We calculated the band gaps for 8 crystals that contain indium using r2SCAN in GPAW, and the results are gathered in the table. No calculation is behind the mean atomic mass. It is fixed by the composition given in the formula.

```
crystal     structure  mean atomic mass (u)  band gap (eV)
InCuAg2          Pmm2                 98.53           0.00
In8P3N5          P3m1                 67.59           0.00
AlGaIn3Sb5         Pm                105.00           0.28
LiIn            Fd-3m                 60.88           0.00
YInN2            P3m1                 57.94           1.71
Ca2In            Pnma                 64.99           0.00
AlIn2P2N         Imm2                 55.43           0.35
ScInN2           Pmmn                 46.95           2.18
```

A mean band gap of 1.06 eV is found for the 4 crystals that contain nitrogen, against 0.07 eV for the remaining ones. As a rough rule in this set, the higher the mean atomic mass, the smaller the band gap, with some pairs breaking the pattern. AlGaIn3Sb5 runs against this trend. Its mean atomic mass is higher than that of LiIn (105.00 u against 60.88 u), yet its band gap is larger (0.28 eV against 0.00 eV).